Crystals that contain ruthenium with their calculated volume per atom and formation energy

For each of 15 crystals that contain ruthenium, the table shows the volume per atom and formation energy. These figures were computed with SCAN, using VASP.

```
crystal      structure  volume per atom (Å³)  formation energy (eV/atom)
CoRuB2          P2_1/m                   8.6                      −0.227
TiNbRuN3          P3m1                  10.1                      −0.818
TaRuC2          P4/mmm                  10.5                       0.153
RuWO4          P-42_1m                  10.8                      −1.768
FeRuSi4           Pmma                  13.1                      −0.362
RhRu3       Cu3Au type                  13.2                       0.093
Rh3Ru       Cu3Au type                  13.4                       0.047
AgRhRu2           P3m1                  14.2                       0.164
RuW            WC type                  14.3                       0.129
RuSi2         fluorite                  14.8                      −0.263
TaAlRu            Amm2                  15.1                      −0.416
TiAlRu            Amm2                  15.1                      −0.531
AgRu           WC type                  15.3                       0.597
RuSi          P6_3/mmc                  16.5                       0.012
YRuBi     half-Heusler                  24.0                      −0.336
```

The formation energy and the volume per atom show no clear relation in this table. The formation energy is highest for AgRu, at 0.597 eV/atom, and lowest for RuWO4, at −1.768 eV/atom.